Screening of crystals of space group I-42d that contain selenium by density and lattice parameter a

This table brings together the density and lattice parameter a of 9 crystals of space group I-42d that contain selenium. The numbers come from calculations with PET-OMat-S+D3(BJ) in UPET. The mean atomic mass listed for each crystal is fixed by its formula and is not an outcome of the calculations.

| crystal | mean atomic mass (u) | density (g/cm³) | a (Å) |
|---|---|---|---|
| CuBSe2 | 58.07 | 5.810 | 5.274 |
| SiSe2 | 62.01 | 4.081 | 5.758 |
| AlCuSe2 | 62.12 | 4.843 | 5.570 |
| GaCuSe2 | 72.80 | 5.568 | 5.601 |
| InCuSe2 | 84.08 | 5.737 | 5.784 |
| Zn2TeSe | 84.33 | 5.530 | 5.877 |
| InAgSe2 | 95.16 | 5.689 | 6.133 |
| TlCuSe2 | 106.47 | 6.954 | 5.890 |
| Hg2TeSe | 151.94 | 7.820 | 6.368 |

Among these crystals, Hg2TeSe has the largest lattice parameter a, at 6.368 Å, while CuBSe2 has the smallest lattice parameter a, at 5.274 Å. As a rule, though not without exceptions, a crystal with a larger lattice parameter a in this table also has a higher mean atomic mass. An exception to this trend shows up with SiSe2 and AlCuSe2. Although SiSe2 has the larger lattice parameter a of the two (5.758 Å against 5.570 Å), its mean atomic mass is lower, at 62.01 u against 62.12 u. A clean group trend shows up in AlCuSe2 5.570 Å, GaCuSe2 5.601 Å, InCuSe2 5.784 Å, TlCuSe2 5.890 Å. As one element moves down its group, the lattice parameter a goes up each time.